The table lists maximum shift of a host atom, outward shift of the neighbours and density of states near the Fermi level for 9 point defects in crystals that contain nitrogen. All values were calculated with PBEsol in VASP.

| crystal | crystal structure | defect | max. shift of a host atom (Å) | mean outward shift of neighbours (Å) | DOS within 0.4 eV of the Fermi level (states/eV per atom) |
|---|---|---|---|---|---|
| Al8C3N4 | R-3m | Al-on-C antisite (6-fold site), cell of 45 atoms | 0.251 | 0.249 | 0.1 |
| AlGaAsN | P3m1 | Ga-on-Al antisite (next to 4 N), cell of 32 atoms | 0.095 | 0.079 | 0.1 |
| Ga2InSbN2 | Imm2 | Sb-on-In antisite, cell of 30 atoms | 0.087 | 0.009 | 0.2 |
| ZrHfN2 | P-3m1 | Hf vacancy (site 2 of 2), cell of 35 atoms | 0.082 | 0.080 | 0.3 |
| Zr3HfN4 | Pm-3m | Hf-on-Zr antisite, cell of 32 atoms | 0.038 | −0.037 | 0.3 |
| HfMoN2 | P-6 | Mo-on-Hf antisite (6-fold site), cell of 36 atoms | 0.062 | −0.050 | 0.3 |
| HfTi3C2N2 | Pmm2 | C vacancy (next to 6 Ti), cell of 31 atoms | 0.146 | 0.132 | 0.3 |
| Zr2HfTiN4 | Pmm2 | N vacancy (site 1 of 4), cell of 31 atoms | 0.113 | 0.083 | 0.4 |
| WN | WC type | N vacancy, cell of 35 atoms | 0.060 | −0.028 | 0.5 |

Where the maximum shift of a host atom is larger, the outward shift of the neighbours is mostly larger too. Compare the Ga-on-Al antisite in AlGaAsN with the Hf vacancy in ZrHfN2. The maximum shift of a host atom is 0.095 Å for the Ga-on-Al antisite in AlGaAsN and 0.082 Å for the Hf vacancy in ZrHfN2. The outward shift of the neighbours is 0.079 Å for the Ga-on-Al antisite in AlGaAsN and 0.080 Å for the Hf vacancy in ZrHfN2, so the Ga-on-Al antisite in AlGaAsN has the smaller outward shift of the neighbours despite its larger maximum shift of a host atom. The Al-on-C antisite in Al8C3N4 has the largest outward shift of the neighbours in the table, at 0.249 Å. The Mo-on-Hf antisite in HfMoN2 has the smallest, at −0.050 Å.